## Calculated density and volume per atom for crystals that contain titanium

Calculations with PET-MAD-S 1.6, run in UPET 0.3.1, gave the density and volume per atom of 10 crystals that contain titanium, which are listed in the table. The mean atomic mass was derived from the formula of each crystal rather than calculated.

```
crystal     structure  density (g/cm³)  volume per atom (Å³)  mean atomic mass (u)
Ti6InSn         P-6m2              6.0                17.939                    65
TiAl3          I4/mmm              3.4                15.645                    32
HfTi3P3C          R3m              6.1                14.612                    53
Ti3Ta5C4         P3m1             11.3                13.389                    91
Ba2SrTi3O9       Cmmm              5.8                12.470                    43
KLaTiNbO6       F-43m              5.5                12.464                    41
KLaTi2O6         Pmm2              5.2                11.915                    37
TiWO4          P2_1/c              7.5                10.863                    49
TiTa3WC5         Imm2             12.9                10.754                    83
Ti2VCN2            C2              5.5                 9.440                    31
```

The density and the mean atomic mass mostly rose together: crystals with a higher density generally showed a higher mean atomic mass. The tendency did not hold for TiWO4 and Ti6InSn. Although the density of TiWO4 was higher (7.5 g/cm³, compared with 6.0 g/cm³), its mean atomic mass came out lower (49 u, compared with 65 u).

Ti6InSn had heavier atoms than TiWO4 and was still less dense. The reason was the volume per atom, which was 17.939 Å³ for Ti6InSn and 10.863 Å³ for TiWO4. The 4 crystals that contain carbon had a mean density of 8.9 g/cm³, against 5.6 g/cm³ for the remaining crystals.